**Minimum direct gaps in crystals of space group P6_3mc**

This entry lists 10 crystals of space group P6_3mc together with their minimum direct gaps, which I obtained from r2SCAN+D3(BJ) calculations in GPAW 26.7.0. The geometries come from an earlier relaxation with PBEsol. The mean atomic mass is determined by the formula and is not a computed result.

| crystal | mean atomic mass (u) | minimum direct gap (eV) |
|---|---|---|
| BeHgS2 | 68 | 1.246 |
| MgHgS2 | 72 | 1.238 |
| Ga3As2P | 65 | 1.211 |
| RbSnAs | 93 | 0.638 |
| In3As2P | 88 | 0.420 |
| CsSnAs | 109 | 0.551 |
| CdHgS2 | 94 | 0.628 |
| MgTe | 76 | 3.196 |
| KSnAs | 78 | 0.813 |
| ZnHgS2 | 83 | 0.900 |

There is a tendency for the minimum direct gap to be smaller in crystals whose mean atomic mass is higher, but it does not hold for every pair. MgTe does not fit this: its mean atomic mass is higher than that of Ga3As2P (76 u against 65 u), yet its minimum direct gap is larger (3.196 eV against 1.211 eV).

CdHgS2 and In3As2P are another exception: CdHgS2 has the higher mean atomic mass (94 u against 88 u), yet its minimum direct gap is larger (0.628 eV against 0.420 eV). The series KSnAs 0.813 eV, RbSnAs 0.638 eV, CsSnAs 0.551 eV shows the minimum direct gap falling with each heavier element of the group.